### Calculated substitution energy and density of states near the Fermi level for point defects in crystals that contain platinum

For 9 point defects in crystals that contain platinum, we calculated the substitution energy and density of states near the Fermi level with PBEsol, using VASP 6.6.1. The results are given below.

\begin{tabular}{lrrrr}
\hline
crystal & crystal structure & defect & substitution energy (eV) & DOS within 0.4 eV of the Fermi level (states/eV per atom) \\
\hline
Al3NiPtRh & Amm2 & Au-doped, cell of 24 atoms & 0.7 & 0.4 \\
PtTe2 & CdI2 type & Br-doped, cell of 27 atoms & 0.3 & 0.4 \\
Pt2Bi3Sb & R-3 & Pb-doped, cell of 24 atoms & 0.6 & 0.4 \\
Cu3Pt & Cu3Au type & Mn-doped, cell of 32 atoms & -0.2 & 0.4 \\
AlPt & P2\_13 & Fe-doped, cell of 32 atoms & 2.0 & 0.3 \\
PtTeS & Cm & P-doped, cell of 36 atoms & 0.0 & 0.3 \\
Pt2SiGe & Pmc2\_1 & As-doped, cell of 32 atoms & 0.8 & 0.3 \\
NiPtIr2Si4 & Pm & Ru-doped, cell of 32 atoms & 0.4 & 0.3 \\
Al3NiPt & Cm & Si-doped, −0.5\% biaxial strain in the (11-20) plane, cell of 30 atoms & 0.4 & 0.2 \\
\hline
\end{tabular}

No systematic trend connects the density of states near the Fermi level with the substitution energy in the table. The highest substitution energy in the set belongs to Fe-doped AlPt, at 2.0 eV, while Mn-doped Cu3Pt has the lowest substitution energy, at −0.2 eV.

All defects are treated as neutral, with energies given for atoms exchanged with the pure elements.